# Maximum gap near the Fermi level, substitution energy, change in volume per atom and distance to the site's neighbours across point defects in crystals that contain silver

Here are 9 point defects in crystals that contain silver. Their maximum gap near the Fermi level, substitution energy, change in volume per atom and distance to the site's neighbours were calculated with r2SCAN in the unnamed code.

```
crystal     crystal structure                                                               defect  max. gap near the Fermi level (eV)  substitution energy (eV)  change in volume (%)  mean distance to neighbours (Å)
BeAg2SnS4                 I-4                                           Ge-doped, cell of 32 atoms                                 1.5                     0.152                  −1.8                            2.246
Mg2InAgTe4              I-42m                                           Ga-doped, cell of 32 atoms                                 1.7                     0.213                  −1.3                            2.652
InCd2AgS4               I-42m                                           Ti-doped, cell of 40 atoms                                 1.3                    −1.216                  −0.8                            2.364
Mg2AlAgTe4              I-42m                                           Ti-doped, cell of 40 atoms                                 0.7                     0.223                   0.6                            2.699
AlAgSe2            I2_12_12_1  Cd-doped, −1.5% biaxial strain in the (100) plane, cell of 32 atoms                                 1.6                     0.841                   1.3                            2.730
ScV2AgO7                   C2                                           Nb-doped, cell of 33 atoms                                 2.1                    −0.676                   1.3                            1.852
Ag2GeS3                Cmc2_1                                           Bi-doped, cell of 36 atoms                                 1.0                     1.149                   1.6                            2.649
In2Ag2Se3S                 C2                                           Cl-doped, cell of 32 atoms                                 0.5                     0.537                   2.3                            2.869
NaLiAg2Cl4               Pmm2                                           Pb-doped, cell of 32 atoms                                 1.9                     3.296                   4.2                            2.996
```

A larger change in volume per atom usually goes with a higher substitution energy. Compare Ti-doped InCd2AgS4 and Ge-doped BeAg2SnS4: the change in volume per atom of Ti-doped InCd2AgS4 is larger (−0.8 % against −1.8 %), while its substitution energy is lower (−1.216 eV against 0.152 eV).

These are neutral defects. Atoms added or removed are taken from or put into the pure elements.